The maximum atomic spin moment and density of states near the Fermi level of point defects in crystals that contain nickel

Here we look at 13 point defects in crystals that contain nickel. For each one, the table gives the maximum atomic spin moment and density of states near the Fermi level as calculated with PBEsol using Quantum ESPRESSO.

| crystal | crystal structure | defect | max. spin moment of an atom (μB) | DOS within 0.4 eV of the Fermi level (states/eV per atom) |
|---|---|---|---|---|
| MnInNi2 | Heusler | In-on-Mn antisite, cell of 32 atoms | 3.437 | 0.655 |
| Fe5Ni3 | C222 | 20% Zn, +2% biaxial strain in the (001) plane | 2.611 | 0.920 |
| CoNiPd | P3m1 | 11.1% Ag | 1.916 | 1.157 |
| ScNi5 | P6/mmm | 10% Mn | 2.837 | 1.112 |
| CaNi2 | cubic Laves | 6.25% Mn | 3.042 | 0.778 |
| MnNi3 | Cu3Au type | Pd-doped, cell of 32 atoms | 3.060 | 1.145 |
| FeNi3 | I4/mmm | 20% Cu | 2.763 | 1.005 |
| MnFeNi6 | Fm-3m | Fe-on-Mn antisite, cell of 32 atoms | 3.110 | 0.797 |
| Fe2NiPt | P4/mmm | 25% Co | 2.759 | 0.828 |
| NiPd | R-3m | 12.5% Co | 2.072 | 1.398 |
| CoNiPt | P3m1 | Co-on-Pt antisite, cell of 27 atoms | 1.906 | 1.164 |
| FeCo2Ni | P4/mmm | 12.5% Cu | 2.629 | 0.979 |
| Fe2Co3Ni3 | P-4m2 | 16.7% Pd | 2.814 | 0.832 |

Looking down the column, NiPd with 12.5% Co has the highest density of states near the Fermi level in the table (1.398 states/eV per atom), while the In-on-Mn antisite in MnInNi2 has the lowest (0.655 states/eV per atom). As a general pattern, the maximum atomic spin moment tends to be smaller where the density of states near the Fermi level is higher. Some crystals may not follow it. Not every pair follows it. Compare Pd-doped MnNi3 and Fe2NiPt with 25% Co: the density of states near the Fermi level of Pd-doped MnNi3 is 1.145 states/eV per atom, that of Fe2NiPt with 25% Co is 0.828 states/eV per atom, but for the maximum atomic spin moment we find 3.060 μB for Pd-doped MnNi3 and 2.759 μB for Fe2NiPt with 25% Co, so the maximum atomic spin moment of Pd-doped MnNi3 is larger. Two crystals, Pd-doped MnNi3 and the Co-on-Pt antisite in CoNiPt, have nearly equal density of states near the Fermi level (1.145 states/eV per atom, 1.164 states/eV per atom). Their maximum atomic spin moment, on the other hand, is clearly different: 3.060 μB compared with 1.906 μB.